The table below lists the elastic constant C11 and band gap of 9 crystals of two elements, calculated with SCAN in GPAW.

```
crystal	structure	C11 (GPa)	band gap (eV)
LiBr	rock salt	51.1	5.874
LiI	rock salt	38.8	5.006
LiH	rock salt	82.5	3.595
AlP	wurtzite	166.4	2.299
ZnSe	zinc blende	93.0	1.831
GaP	wurtzite	172.1	1.699
InP	wurtzite	119.7	1.045
GaAs	wurtzite	143.3	0.742
GeS	rock salt	190.7	0.000
```

Of all entries, GeS has the highest elastic constant C11 at 190.7 GPa, while LiI has the lowest at 38.8 GPa. By and large, band gap decreases as elastic constant C11 increases across these crystals. One exception: AlP has the higher elastic constant C11 (166.4 GPa against 119.7 GPa for InP), yet its band gap (2.299 eV) is larger than that of InP (1.045 eV). Splitting the table, the 3 crystals that contain lithium average 57.5 GPa in elastic constant C11, while the remaining ones average 147.5 GPa.